Crystals that contain gallium: band gap, mean nearest-neighbour distance and Fermi velocity

The values in the table are computed ones: the band gap, mean nearest-neighbour distance and Fermi velocity of 10 crystals that contain gallium, from LDA runs in SIESTA 5.4.2. We list the mean atomic mass as well, but it is fixed by the formula and not computed in these runs.

```json
[
  {"crystal": "Ga2Pd (antifluorite)", "mean atomic mass (u)": 82.0, "band gap (eV)": 0.00, "mean nearest-neighbour distance (Å)": 2.5364, "mean Fermi velocity (×10⁵ m/s)": 11.102},
  {"crystal": "LiGa2Au (Heusler)", "mean atomic mass (u)": 85.8, "band gap (eV)": 0.00, "mean nearest-neighbour distance (Å)": 2.7073, "mean Fermi velocity (×10⁵ m/s)": 10.697},
  {"crystal": "GaCu2Ir (Heusler)", "mean atomic mass (u)": 97.3, "band gap (eV)": 0.00, "mean nearest-neighbour distance (Å)": 2.5304, "mean Fermi velocity (×10⁵ m/s)": 6.997},
  {"crystal": "MgGaNi2 (Heusler)", "mean atomic mass (u)": 52.9, "band gap (eV)": 0.00, "mean nearest-neighbour distance (Å)": 2.5034, "mean Fermi velocity (×10⁵ m/s)": 5.628},
  {"crystal": "GaSe (zinc blende)", "mean atomic mass (u)": 74.3, "band gap (eV)": 0.00, "mean nearest-neighbour distance (Å)": 2.6312, "mean Fermi velocity (×10⁵ m/s)": 4.373},
  {"crystal": "ScNbGa2 (Pmmm)", "mean atomic mass (u)": 69.3, "band gap (eV)": 0.00, "mean nearest-neighbour distance (Å)": 2.7970, "mean Fermi velocity (×10⁵ m/s)": 4.299},
  {"crystal": "NaGaTeSe (R3m)", "mean atomic mass (u)": 74.8, "band gap (eV)": 0.00, "mean nearest-neighbour distance (Å)": 2.7329, "mean Fermi velocity (×10⁵ m/s)": 3.726},
  {"crystal": "ScVGa2 (Pmmm)", "mean atomic mass (u)": 58.8, "band gap (eV)": 0.00, "mean nearest-neighbour distance (Å)": 2.6486, "mean Fermi velocity (×10⁵ m/s)": 3.065},
  {"crystal": "AlGaCo2 (Heusler)", "mean atomic mass (u)": 53.6, "band gap (eV)": 0.00, "mean nearest-neighbour distance (Å)": 2.4296, "mean Fermi velocity (×10⁵ m/s)": 2.920},
  {"crystal": "GaAuO2 (R3m)", "mean atomic mass (u)": 74.7, "band gap (eV)": 0.00, "mean nearest-neighbour distance (Å)": 1.9325, "mean Fermi velocity (×10⁵ m/s)": 1.352}
]
```

The Fermi velocity does not follow the mean nearest-neighbour distance in any clear way across these crystals. A similar mean nearest-neighbour distance does not mean a similar Fermi velocity. LiGa2Au and NaGaTeSe have 2.7073 Å and 2.7329 Å for the mean nearest-neighbour distance, but 10.697 ×10⁵ m/s and 3.726 ×10⁵ m/s for the Fermi velocity.